**Density, minimum optical phonon frequency, mean nearest-neighbour distance and maximum zone-centre phonon frequency without LO shift of crystals of space group R-3m**

The table below gives the density, minimum optical phonon frequency, mean nearest-neighbour distance and maximum zone-centre phonon frequency without LO shift for 15 crystals of space group R-3m, all of them calculated with PET-OMat-S in UPET.

| crystal | density (g/cm³) | min. optical phonon at Γ (cm⁻¹) | mean nearest-neighbour distance (Å) | max. phonon at Γ, no LO shift (cm⁻¹) |
|---|---|---|---|---|
| AuSbO2 | 8.204 | -84.94 | 2.1150 | 557.01 |
| Cd4SnSe5 | 6.515 | -26.77 | 2.8891 | 157.32 |
| InBiN2 | 9.734 | 24.29 | 2.4290 | 431.81 |
| Zn3In2 | 6.598 | 43.33 | 2.7334 | 188.17 |
| Mg2NCl | 2.842 | 79.56 | 2.3162 | 460.43 |
| Al3Co2 | 5.034 | 85.98 | 2.4684 | 362.11 |
| Mn2TeS | 5.862 | 92.64 | 2.6023 | 233.11 |
| Y2BiSb | 6.845 | 96.11 | 3.1230 | 165.35 |
| Al2AsP | 3.802 | 100.65 | 2.5659 | 299.33 |
| Ta2NiRuSi2 | 9.606 | 117.12 | 2.5082 | 272.68 |
| MgZr | 4.248 | 117.43 | 3.0883 | 245.93 |
| MgTi | 3.132 | 127.44 | 2.9203 | 250.27 |
| NaCrS2 | 3.194 | 133.73 | 2.5394 | 310.44 |
| AlCu | 5.521 | 156.27 | 2.6021 | 293.73 |
| TiAlC2 | 4.098 | 214.81 | 2.1536 | 689.48 |

As a rule, though not without exception, a crystal with a higher maximum zone-centre phonon frequency without LO shift has a smaller mean nearest-neighbour distance here. The trend breaks down for Al2AsP relative to Ta2NiRuSi2. Its maximum zone-centre phonon frequency without LO shift is higher, at 299.33 cm⁻¹ against 272.68 cm⁻¹, but its mean nearest-neighbour distance is larger, at 2.5659 Å against 2.5082 Å. Of the crystals in the table, Y2BiSb has the largest mean nearest-neighbour distance, 3.1230 Å, and AuSbO2 has the smallest, 2.1150 Å.

The table reports imaginary phonon frequencies with a negative sign. As I interpret them, these frequencies mean that the structure is not stable in this form.